Calculations with LDA in Quantum ESPRESSO supplied the effective hole masses shown for the 7 crystals of space group P3m1 in this table. All structures were first relaxed with rev-vdW-DF2, and the properties were then calculated on those geometries. No calculation lies behind the mean atomic mass, which is determined by the composition given in the formula.

| crystal | hole mass (mₑ) | mean atomic mass (u) |
|---|---|---|
| SnPb2I6 | 0.965 | 143.8 |
| WMoTeSe3 | 1.137 | 107.4 |
| PtAsF | 0.352 | 96.3 |
| Ge2BiSbTe5 | 0.062 | 123.8 |
| W4Te7Se | 1.278 | 142.3 |
| ScGe2SbTe5 | 0.129 | 105.6 |
| Mo2TeSe2S | 0.973 | 84.9 |

Across these crystals, knowing the effective hole mass says little about the mean atomic mass. A mean effective hole mass of 1.129 mₑ is found for the 3 crystals that contain selenium, compared with 0.377 mₑ for all other entries. The largest effective hole mass in the set belongs to W4Te7Se (1.278 mₑ), and the smallest belongs to Ge2BiSbTe5 (0.062 mₑ). A near match in effective hole mass (0.965 mₑ for SnPb2I6, 0.973 mₑ for Mo2TeSe2S) does not carry over to the mean atomic mass, which is 143.8 u for SnPb2I6 and 84.9 u for Mo2TeSe2S.